Films that contain phosphorus: surface energy and mean nearest-neighbour distance

Calculations with PET-OMat-S, run in UPET, supply the surface energy and mean nearest-neighbour distance of the 7 films that contain phosphorus in the table.

| crystal | crystal structure | film | surface energy (J/m²) | mean nearest-neighbour distance (Å) |
|---|---|---|---|---|
| ZnP2O6(001) | C2/c | 4.7 Å | 0.766 | 1.5666 |
| Ga2PN(11-20) | P3m1 | 7.0 Å | 0.330 | 2.0165 |
| BP(11-20) | wurtzite | 14.4 Å | 1.695 | 1.9383 |
| Al2AsP(11-20) | R3m | 6.0 Å | 0.817 | 2.3795 |
| TaNbAsP(010) | Imm2 | 6.9 Å | 2.381 | 2.5161 |
| Fe3NiP2(100) | Pmn2_1 | 5.3 Å | 1.903 | 2.2457 |
| TiCrP(10-10) | P-62m | 16.5 Å | 2.362 | 2.3941 |

The surface energy and the mean nearest-neighbour distance mostly rise together in this table. One exception involves ZnP2O6(001) and Ga2PN(11-20). Although ZnP2O6(001) has the higher surface energy, with 0.766 J/m² against 0.330 J/m², its mean nearest-neighbour distance of 1.5666 Å is smaller than that of Ga2PN(11-20), 2.0165 Å. The mean nearest-neighbour distance ranges from 1.5666 Å for ZnP2O6(001) to 2.5161 Å for TaNbAsP(010).